Using UPET with PET-OMat-S, I obtained outward shift of the neighbours and defect formation energy for 11 point defects in crystals that contain cobalt. These are listed in the table.

| crystal | crystal structure | defect | mean outward shift of neighbours (Å) | defect formation energy (eV) |
|---|---|---|---|---|
| Fe4Co3Rh | P4/mmm | Co vacancy (site 3 of 3), cell of 31 atoms | -0.1 | 1.794 |
| CoNi3Si4 | Pm | Si-on-Ni antisite (site 3 of 3), cell of 32 atoms | 0.0 | 2.240 |
| CoPdTe4 | P2/m | Pd-on-Co antisite, −1.6% biaxial strain in the (001) plane, cell of 24 atoms | 0.2 | -0.266 |
| Al2CoRh | P4/mmm | Al-on-Rh antisite, cell of 32 atoms | 0.0 | 2.415 |
| Co9Ge4B2 | I-42m | B vacancy, cell of 29 atoms | 0.0 | 1.701 |
| TiCoSi2Ge2 | R3m | Co-on-Ti antisite, cell of 24 atoms | 0.0 | 1.351 |
| Fe3CoNi3Pt5 | P2/m | Pt-on-Ni antisite (next to 1 Co, 4 Fe and 7 Pt), cell of 24 atoms | 0.0 | 0.074 |
| Al5Co2Cu2Pt | P4mm | Al vacancy (site 1 of 5), cell of 39 atoms | -0.1 | 2.005 |
| Al6CoIr5 | Cmmm | Al-on-Ir antisite (site 3 of 3), cell of 36 atoms | 0.1 | 2.464 |
| TaCo2Ru | P4/mmm | Ru-on-Ta antisite, cell of 32 atoms | -0.1 | 1.794 |
| FeCoB2 | Pmn2_1 | B vacancy (site 1 of 2), cell of 31 atoms | 0.0 | 1.145 |

No clear connection between the defect formation energy and the outward shift of the neighbours shows up in these results. The largest value of defect formation energy in this set, 2.464 eV, is that of the Al-on-Ir antisite in Al6CoIr5. The smallest, -0.266 eV, is that of the Pd-on-Co antisite in CoPdTe4. Averaged over the 3 crystals that contain aluminium, the defect formation energy is 2.295 eV, against 1.229 eV for the remaining ones.